Table contents: longitudinal speed of sound, transverse speed of sound, shear modulus and maximum zone-centre phonon frequency without LO shift of 15 crystals of space group Cm, from SevenNet-0 calculations performed with SevenNet.

```json
[
  {"crystal": "NiCu3Pt2", "longitudinal speed of sound (km/s)": 4.47, "transverse speed of sound (km/s)": 2.02, "shear modulus (GPa)": 56, "max. phonon at Γ, no LO shift (cm⁻¹)": 247},
  {"crystal": "Hf2Ti3TaN6", "longitudinal speed of sound (km/s)": 6.52, "transverse speed of sound (km/s)": 3.18, "shear modulus (GPa)": 102, "max. phonon at Γ, no LO shift (cm⁻¹)": 567},
  {"crystal": "Ni7PtSiGe7", "longitudinal speed of sound (km/s)": 4.54, "transverse speed of sound (km/s)": 1.84, "shear modulus (GPa)": 29, "max. phonon at Γ, no LO shift (cm⁻¹)": 312},
  {"crystal": "Zn5HgTe6", "longitudinal speed of sound (km/s)": 3.22, "transverse speed of sound (km/s)": 1.57, "shear modulus (GPa)": 14, "max. phonon at Γ, no LO shift (cm⁻¹)": 164},
  {"crystal": "AlGaIn2Se6", "longitudinal speed of sound (km/s)": 3.45, "transverse speed of sound (km/s)": 1.66, "shear modulus (GPa)": 14, "max. phonon at Γ, no LO shift (cm⁻¹)": 276},
  {"crystal": "LuGaO3", "longitudinal speed of sound (km/s)": 3.69, "transverse speed of sound (km/s)": 2.00, "shear modulus (GPa)": 23, "max. phonon at Γ, no LO shift (cm⁻¹)": 766},
  {"crystal": "Al2CuPt", "longitudinal speed of sound (km/s)": 4.37, "transverse speed of sound (km/s)": 1.75, "shear modulus (GPa)": 28, "max. phonon at Γ, no LO shift (cm⁻¹)": 351},
  {"crystal": "TaNb2C3", "longitudinal speed of sound (km/s)": 6.56, "transverse speed of sound (km/s)": 3.00, "shear modulus (GPa)": 88, "max. phonon at Γ, no LO shift (cm⁻¹)": 635},
  {"crystal": "Fe2CoNi", "longitudinal speed of sound (km/s)": 4.40, "transverse speed of sound (km/s)": 2.22, "shear modulus (GPa)": 42, "max. phonon at Γ, no LO shift (cm⁻¹)": 277},
  {"crystal": "Zr4Se3S5", "longitudinal speed of sound (km/s)": 3.51, "transverse speed of sound (km/s)": 1.99, "shear modulus (GPa)": 17, "max. phonon at Γ, no LO shift (cm⁻¹)": 310},
  {"crystal": "Al3InO6", "longitudinal speed of sound (km/s)": 7.40, "transverse speed of sound (km/s)": 3.89, "shear modulus (GPa)": 67, "max. phonon at Γ, no LO shift (cm⁻¹)": 775},
  {"crystal": "TaNb2Al7Co2", "longitudinal speed of sound (km/s)": 5.75, "transverse speed of sound (km/s)": 2.37, "shear modulus (GPa)": 35, "max. phonon at Γ, no LO shift (cm⁻¹)": 373},
  {"crystal": "LuScTa2O8", "longitudinal speed of sound (km/s)": 5.61, "transverse speed of sound (km/s)": 2.62, "shear modulus (GPa)": 46, "max. phonon at Γ, no LO shift (cm⁻¹)": 913},
  {"crystal": "Ba3Al2SnO8", "longitudinal speed of sound (km/s)": 4.69, "transverse speed of sound (km/s)": 2.84, "shear modulus (GPa)": 47, "max. phonon at Γ, no LO shift (cm⁻¹)": 717},
  {"crystal": "K3TaNb2O9", "longitudinal speed of sound (km/s)": 5.47, "transverse speed of sound (km/s)": 2.28, "shear modulus (GPa)": 27, "max. phonon at Γ, no LO shift (cm⁻¹)": 841}
]
```

- NiCu3Pt2 and Zr4Se3S5 have nearly equal transverse speed of sound (2.02 km/s and 1.99 km/s) but clearly different shear modulus (56 GPa and 17 GPa).
- Crystals with a higher transverse speed of sound tend to have a higher shear modulus.
- Compared with NiCu3Pt2, TaNb2Al7Co2 has a higher transverse speed of sound (2.37 km/s against 2.02 km/s), while its shear modulus is lower (35 GPa against 56 GPa).
- For the subset of 5 crystals that contain tantalum, the mean shear modulus is 60 GPa. For the remaining crystals it is 34 GPa.